This file covers 11 crystals that contain titanium. Their formation energies are results of calculations with PBE in VASP, not measured values. The column of mean atomic mass is computed from composition, not from the calculations.

| crystal | structure | mean atomic mass (u) | formation energy (eV/atom) |
|---|---|---|---|
| Zr3TiN4 | P4/mmm | 47 | -1.712 |
| Ti3CN2 | Immm | 31 | -1.487 |
| TiCrS2 | P-3m1 | 41 | -0.954 |
| HfTiC2 | Cm | 63 | -0.900 |
| TiTa3C4 | Cmmm | 80 | -0.748 |
| TiVGe | Pnma | 57 | -0.552 |
| Ti2IrMoSi4 | Pm | 62 | -0.511 |
| Hf2Ti2Fe2Ge5 | Ibam | 84 | -0.504 |
| Ti8Si5Ge3 | C2/m | 46 | -0.494 |
| Ti5Al | P-62m | 44 | -0.157 |
| Zr2TiCr12Fe | P-6m2 | 57 | 0.417 |

In this table, the formation energy and the mean atomic mass show no clear relation. Zr2TiCr12Fe shows the highest formation energy in the set, 0.417 eV/atom, while Zr3TiN4 shows the lowest, -1.712 eV/atom.